## Net spin moments per atom of crystals of space group P1

In this experiment 9 crystals of space group P1 were calculated with r2SCAN in VASP 6.6.1, and their net spin moments per atom are set out below. Geometries were taken from a prior relaxation with PBE+U. Mean atomic masses were obtained from the formulae rather than computed.

```
crystal       mean atomic mass (u)  net moment per atom (μB)
V4Fe2O9F3                     28.7                      0.39
Na2Mn5Si4O14                  26.3                      0.20
NaLiVF6                       21.7                      0.11
BaCr2Ni2O8                    37.4                      0.46
Co2CuAs2O8                    35.3                      0.00
ZrV6Pb2O18                    40.7                      0.00
K14Fe2O9                      32.1                      0.00
Li5Zr2Co3O10                  27.7                      0.20
SrCr2P2O8                     29.4                      0.61
```

Ordering the crystals by net spin moment per atom does not bring the mean atomic mass into any recognisable order.